## Comparing density of states near the Fermi level, change in volume per atom and distance to the site's neighbours across point defects in crystals that contain rhenium

Below are 10 point defects in crystals that contain rhenium. Their density of states near the Fermi level, change in volume per atom and distance to the site's neighbours come from calculations with PBEsol, run in VASP.

```
crystal  crystal structure                                                                defect  DOS within 0.4 eV of the Fermi level (states/eV per atom)  change in volume (%)  mean distance to neighbours (Å)
Ti2ReB2             P4/mbm                                            Pb-doped, cell of 30 atoms                                                       0.30                 2.548                            2.700
ReB2              P6_3/mmc                                             W-doped, cell of 24 atoms                                                       0.22                 0.492                            2.261
ReTe2                 Pa-3                                                              6.25% Bi                                                       1.01                 0.692                            2.826
Re2C              P6_3/mmc                                            Mn-doped, cell of 24 atoms                                                       0.29                -1.270                            2.068
ReWO6               P4/mmm                                                              16.7% Cl                                                       0.41                21.249                            2.348
RuRe                  P3m1                                                                20% Pt                                                       0.80                 1.132                            2.745
Fe3Re             P6_3/mmc                                                                25% Cd                                                       1.16                 3.510                            2.576
ReO3                P6_322  Ta-doped, +1.5% biaxial strain in the (0001) plane, cell of 24 atoms                                                       0.26                 1.204                            1.970
ReW                   Cmmm                                                              6.25% Mn                                                       0.81                -0.665                            2.686
AlRe3                 Cmcm                                            Ga-doped, cell of 24 atoms                                                       0.63                 0.081                            2.671
```

ReTe2 with 6.25% Bi has the largest distance to the site's neighbours in the table, 2.826 Å. At the other end, Ta-doped ReO3 has the smallest distance to the site's neighbours, 1.970 Å. The distance to the site's neighbours and the density of states near the Fermi level tend to move together. A crystal with a larger distance to the site's neighbours usually has a higher density of states near the Fermi level as well. Pb-doped Ti2ReB2 and Fe3Re with 25% Cd go against this tendency. Pb-doped Ti2ReB2 has the larger distance to the site's neighbours of the two (2.700 Å and 2.576 Å), but its density of states near the Fermi level of 0.30 states/eV per atom is lower than that of Fe3Re with 25% Cd, which is 1.16 states/eV per atom. A useful pair is Pb-doped Ti2ReB2 and ReW with 6.25% Mn. Their distance to the site's neighbours is almost equal (2.700 Å and 2.686 Å), but the density of states near the Fermi level is 0.30 states/eV per atom for Pb-doped Ti2ReB2 and 0.81 states/eV per atom for ReW with 6.25% Mn.